# Crystals of space group F-43m: minimum optical phonon frequency and mean nearest-neighbour distance

Calculations with PBEsol in VASP gave the minimum optical phonon frequency and mean nearest-neighbour distance of 10 crystals of space group F-43m, which are listed here.

| crystal | min. optical phonon at Γ (cm⁻¹) | mean nearest-neighbour distance (Å) |
|---|---|---|
| AlCoCuIr | 166.3 | 2.51 |
| TiTaRuW | 159.3 | 2.71 |
| Li2HgSn | 108.8 | 2.91 |
| GaCu2Ag | 130.1 | 2.60 |
| Fe2PtSn | 150.2 | 2.66 |
| Hf5GeN8 | 61.5 | 2.04 |
| GaAgAu2 | 97.6 | 2.79 |
| NaInGeF6 | 50.8 | 2.00 |
| CaLiNbPbO6 | -217.7 | 2.15 |
| SrMgAgN | -193.3 | 2.89 |

The minimum optical phonon frequency varies without clear dependence on the mean nearest-neighbour distance in this table. AlCoCuIr shows the highest minimum optical phonon frequency, 166.3 cm⁻¹, while CaLiNbPbO6 shows the lowest minimum optical phonon frequency, -217.7 cm⁻¹. The mean nearest-neighbour distance of Li2HgSn (2.91 Å) is close to that of SrMgAgN (2.89 Å), whereas the minimum optical phonon frequency differs markedly, at 108.8 cm⁻¹ and -193.3 cm⁻¹.

A negative frequency in the phonon table stands for an imaginary mode and shows that the structure cannot be regarded as stable in this form.